## Results for crystals of space group R-3m: c-axis product of resistivity and mean free path, c-axis Drude plasma energy and density of states near the Fermi level

We computed the c-axis product of resistivity and mean free path, c-axis Drude plasma energy and density of states near the Fermi level of 8 crystals of space group R-3m at the r2SCAN level in the unnamed code, and the table gathers the values. Structural relaxation was carried out separately, with PBEsol, ahead of these calculations. We include the mean atomic mass for reference. It is obtained from the formula, not computed.

| crystal | c-axis product of resistivity and mean free path (×10⁻¹⁶ Ω m²) | c-axis Drude plasma energy (eV) | DOS within 0.2 eV of the Fermi level (states/eV per atom) | mean atomic mass (u) |
|---|---|---|---|---|
| Li3Ga2 | 18.2 | 5.323 | 0.2 | 32.05 |
| NaTiS2 | 194.6 | 0.959 | 0.6 | 33.74 |
| Li3In2 | 22.2 | 4.800 | 0.2 | 50.09 |
| TaSiC2 | 9.1 | 6.353 | 0.2 | 58.26 |
| Zn3Ga2 | 6.0 | 11.288 | 0.3 | 67.12 |
| TaSiGe2 | 12.1 | 5.822 | 0.4 | 88.57 |
| Hf2CO | 31.6 | 3.742 | 0.2 | 96.25 |
| Hf2PC | 28.2 | 3.637 | 0.3 | 99.99 |

At the top end of the c-axis Drude plasma energy values sits Zn3Ga2 with 11.288 eV. At the bottom end is NaTiS2 with 0.959 eV. Crystals with a larger c-axis product of resistivity and mean free path mostly show a lower c-axis Drude plasma energy, although not every pair need follow this. Compare Hf2CO and Hf2PC. Hf2CO has the larger c-axis product of resistivity and mean free path, 31.6 ×10⁻¹⁶ Ω m² against 28.2 ×10⁻¹⁶ Ω m², yet the c-axis Drude plasma energy of Hf2CO, at 3.742 eV, is higher than the 3.637 eV of Hf2PC.